## Computed formation energy, effective electron mass and minimum direct gap of crystals that contain zinc

For each of 12 crystals that contain zinc, the formation energy, effective electron mass and minimum direct gap were calculated with PBEsol in VASP and entered in the table below.

| crystal | formation energy (eV/atom) | electron mass (mₑ) | minimum direct gap (eV) |
|---|---|---|---|
| Sc4ZnCdO8 (F-43m) | −2.954 | 0.38 | 2.983 |
| Zn2SnF6 (P-62m) | −2.191 | 0.48 | 3.247 |
| Zn2SiO4 (Cmmm) | −1.932 | 0.25 | 2.017 |
| Zn4AlInO7 (P6_3/mmc) | −1.832 | 0.22 | 1.225 |
| ZnGe3O7 (C2) | −1.670 | 0.26 | 2.199 |
| Zn2CdGeO4 (Pm) | −1.246 | 0.83 | 1.723 |
| Zn5SeS4 (R3m) | −0.776 | 0.15 | 1.554 |
| Zn5TeSe3S (Imm2) | −0.618 | 0.10 | 1.019 |
| Zn4TeSe3 (R3m) | −0.579 | 0.08 | 0.456 |
| Zn5HgSe6 (Pm) | −0.574 | 0.06 | 0.586 |
| ZnPbSe2 (R3m) | −0.419 | 0.43 | 1.350 |
| Rb4ZnAsP (R3m) | −0.377 | 0.25 | 0.845 |

On the whole, the minimum direct gap is smaller where the formation energy is higher. An exception is Zn2CdGeO4: its formation energy is higher than that of Zn4AlInO7 (−1.246 eV/atom against −1.832 eV/atom), yet its minimum direct gap is larger (1.723 eV against 1.225 eV). Of the crystals in the table, Rb4ZnAsP has the highest formation energy, at −0.377 eV/atom, and Sc4ZnCdO8 the lowest, at −2.954 eV/atom. Averaged over the 5 crystals that contain selenium, the formation energy is −0.593 eV/atom, against −1.743 eV/atom for the others.